Overview of the calculated formation energy, density and volume per atom of crystals of four elements

Calculations with PBEsol, carried out in VASP 6.6.1, provided the formation energy, density and volume per atom of the 9 crystals of four elements given in the table. Mean atomic masses were obtained from the chemical formulas rather than from the calculations.

\begin{tabular}{lrrrrr}
\hline
crystal & structure & mean atomic mass (u) & formation energy (eV/atom) & density (g/cm³) & volume per atom (Å³) \\
\hline
TiAlWSn3 & Cc & 102.5 & -0.06 & 8.46 & 20.1 \\
HfW3Si6Ge2 & Cm & 87.0 & -0.35 & 10.10 & 14.3 \\
Ag2BiSbS4 & C2/m & 84.3 & -0.23 & 6.74 & 20.8 \\
Ag2BiAsS4 & C2/m & 78.5 & -0.16 & 6.63 & 19.7 \\
LaLuTa2O8 & P2 & 67.0 & -3.34 & 8.83 & 12.6 \\
CoNiSi2Ge2 & P4mm & 53.2 & -0.38 & 6.44 & 13.7 \\
Ba3SrTi2O8 & Amm2 & 51.7 & -3.14 & 5.88 & 14.6 \\
Co2NiPtSi8 & I4/mmm & 49.7 & -0.55 & 6.16 & 13.4 \\
BaAl9FeNi & P-6m2 & 41.2 & -0.39 & 3.87 & 17.7 \\
\hline
\end{tabular}

The largest volume per atom in the table is found for Ag2BiSbS4, at 20.8 Å³, and the smallest for LaLuTa2O8, at 12.6 Å³. The volumes per atom and formation energies in the table are broadly correlated: crystals with a larger volume per atom mostly show a higher formation energy. This trend is not followed by Ba3SrTi2O8 and CoNiSi2Ge2. For Ba3SrTi2O8, the volume per atom is 14.6 Å³ and the formation energy is -3.14 eV/atom, while for CoNiSi2Ge2 they are 13.7 Å³ and -0.38 eV/atom. Thus the volume per atom of Ba3SrTi2O8 is larger, but its formation energy is lower. Averaged over the 3 crystals that contain silicon, the volume per atom is 13.8 Å³. For the other crystals, the average is 17.6 Å³.